# Calculated values of electron affinity, ionisation energy and minimum direct gap: single layers that contain selenium

The following values of electron affinity, ionisation energy and minimum direct gap for 8 single layers that contain selenium are calculated, not measured. The calculations used LDA as implemented in GPAW. Structural relaxation was carried out separately, with r2SCAN+D3(BJ), before these values were calculated.

```
crystal     electron affinity (eV)  ionisation energy (eV)  minimum direct gap (eV)
Hf2TiSe3S3                     5.7                    5.82                      0.2
Pt2SnSe4S2                     4.6                    6.17                      1.7
ZrSe3                          5.0                    5.44                      0.5
Hf2Se3S                        5.3                    5.87                      0.6
ZrHfSe3S                       5.5                    5.91                      0.6
BiSbSe3                        5.3                    5.85                      1.0
PtSnSe2S2                      5.0                    6.12                      1.4
W2SeS3                         4.0                    5.80                      1.8
```

On the whole, the minimum direct gap tends to be smaller where the electron affinity is larger. BiSbSe3 and ZrSe3 run against this trend. The electron affinity of BiSbSe3 is larger (5.3 eV versus 5.0 eV), while its minimum direct gap is larger (1.0 eV versus 0.5 eV). Crystals that contain hafnium, of which there are 3, have a mean minimum direct gap of 0.5 eV. The rest average 1.3 eV.